The table lists the volume per atom and band gap of 9 crystals that contain magnesium. All values were calculated with PBEsol in Quantum ESPRESSO 7.5.

| crystal | structure | volume per atom (Å³) | band gap (eV) |
|---|---|---|---|
| CaMgF4 | Cmmm | 13.266 | 6.745 |
| MgCu | P4mm | 15.457 | 0.000 |
| MgSiO3 | R32 | 8.681 | 5.118 |
| La4MgZnO8 | Cmmm | 13.449 | 1.445 |
| MgHg2Te2S | Imm2 | 30.546 | 0.000 |
| Mg3Cu5 | Amm2 | 14.083 | 0.000 |
| MgGePb2N4 | C2 | 15.200 | 0.000 |
| Mg3Pd2 | P-3m1 | 18.424 | 0.000 |
| MgZn3Te4 | Amm2 | 29.229 | 1.243 |

The band gap and the volume per atom tend to move in opposite directions. A larger band gap mostly goes with a smaller volume per atom. Compare MgZn3Te4 and Mg3Cu5. MgZn3Te4 has a larger band gap, 1.243 eV against 0.000 eV. Yet its volume per atom is larger, 29.229 Å³ against 14.083 Å³. The volume per atom is largest for MgHg2Te2S (30.546 Å³) and smallest for MgSiO3 (8.681 Å³).

Calculations like these cannot tell whether every crystal here can be made. Some are known only on paper.